**Calculated density of states near the Fermi level, mean nearest-neighbour distance and surface energy of films with (110) faces**

The table lists 21 films with (110) faces with their density of states near the Fermi level, mean nearest-neighbour distance and surface energy. We calculate all values with PBEsol in the unnamed plane-wave code.

```
crystal          crystal structure    film  DOS within 0.2 eV of the Fermi level (states/eV per atom)  mean nearest-neighbour distance (Å)  surface energy (J/m²)
Ti(110)                        fcc   5.7 Å                                                       1.83                                2.693                  2.106
V(110)                         bcc  12.6 Å                                                       1.62                                2.492                  2.704
TaNb4Mo5(110)               P4/mmm   4.5 Å                                                       1.43                                2.620                  2.888
Co2NiMo2(110)               I4/mmm   3.7 Å                                                       1.23                                2.374                  2.826
Th3LaZn2(110)                 Fmm2   9.7 Å                                                       1.21                                2.956                  1.232
MnCoNiPt(110)                 Pmm2   6.4 Å                                                       1.14                                2.463                  2.083
MnCo3(110)                  P4/mmm   3.9 Å                                                       0.85                                2.339                  2.530
VNiPt(110)                    Pmmm   6.4 Å                                                       0.81                                2.494                  2.333
CuSe(110)              zinc blende   9.6 Å                                                       0.76                                2.322                  0.459
ZrRu(110)                CsCl type   4.6 Å                                                       0.69                                2.626                  2.139
Sc3AuRu2(110)               P4/mmm   9.2 Å                                                       0.68                                2.686                  1.874
WSi2(110)                   I4/mmm   6.8 Å                                                       0.68                                2.531                  2.536
NbVN2(110)                  Cmc2_1   7.9 Å                                                       0.66                                2.054                  3.284
HfTiSi2Ge2(110)               F222   8.6 Å                                                       0.62                                2.544                  2.146
Ta2Nb3CN4(110)              I4/mmm   6.6 Å                                                       0.59                                2.112                  1.676
MgNbPt2(110)                P4/mmm   6.1 Å                                                       0.54                                2.742                  2.099
Cu2AuSn3(110)                 C2/m   8.2 Å                                                       0.46                                2.600                  0.922
WMoSi4(110)                   Imma   7.8 Å                                                       0.44                                2.463                  2.801
In2CuAu3(110)                 P4mm   7.5 Å                                                       0.40                                2.764                  0.607
RuSi(110)                CsCl type  10.3 Å                                                       0.36                                2.470                  1.919
Zr2CN(110)                  P4/mmm  11.5 Å                                                       0.24                                2.226                  1.676
```

Compare the surface energy with the mean nearest-neighbour distance. No clear trend links them in this set. The mean nearest-neighbour distance of Th3LaZn2(110) is 2.956 Å. This is the largest value here. The smallest value belongs to NbVN2(110), at 2.054 Å.